This table holds the calculated minimum direct gap, mean nearest-neighbour distance and lattice parameter c of 7 crystals with the rutile structure. The calculations were done in VASP 6.6.1 at the SCAN level.

```
crystal  minimum direct gap (eV)  mean nearest-neighbour distance (Å)  c (Å)
SrBr2                       5.08                                 3.04   4.65
SnBr2                       2.02                                 2.96   4.40
CaBr2                       5.00                                 2.89   4.35
CaCl2                       5.93                                 2.73   4.15
MgCl2                       5.59                                 2.48   3.70
SnO2                        1.66                                 2.06   3.20
SiO2                        6.48                                 1.76   2.67
```

Looking at the mean nearest-neighbour distance column, the values range from 1.76 Å for SiO2 up to 3.04 Å for SrBr2. The order by mean nearest-neighbour distance and the order by lattice parameter c are identical, without a single exception.